The values in the table below are the minimum direct gaps of 8 crystals of two elements, calculated with G0W0@PBE using ABINIT 10.8.3. For the structures, I took the ones previously relaxed with PBE. The column with the mean atomic mass needs no calculation, as it is fixed by the formula.

| crystal | structure | mean atomic mass (u) | minimum direct gap (eV) |
|---|---|---|---|
| SiO2 | Fd-3m | 20 | 8.40 |
| La2O3 | P6/mmm | 65 | 3.02 |
| AgI | rock salt | 117 | 3.26 |
| PbCl2 | rutile | 93 | 4.72 |
| KCl | CsCl type | 37 | 7.85 |
| CaCl2 | Pnnm | 37 | 8.21 |
| PbBr2 | rutile | 122 | 3.89 |
| BiF3 | Fm-3m | 66 | 5.73 |

The mean atomic mass tends to move opposite to the minimum direct gap, in the sense that crystals whose minimum direct gap is larger mostly have a lower mean atomic mass. Not every pair fits, though. PbCl2 has a minimum direct gap of 4.72 eV and La2O3 one of 3.02 eV, so PbCl2 is the one with the larger minimum direct gap, and still its mean atomic mass of 93 u is higher than the 65 u of La2O3.

Of all the crystals in the table, SiO2 has the largest minimum direct gap, at 8.40 eV, while La2O3 has the smallest, at 3.02 eV. The mean minimum direct gap is 6.93 eV for the 3 crystals that contain chlorine and 4.86 eV for all the others.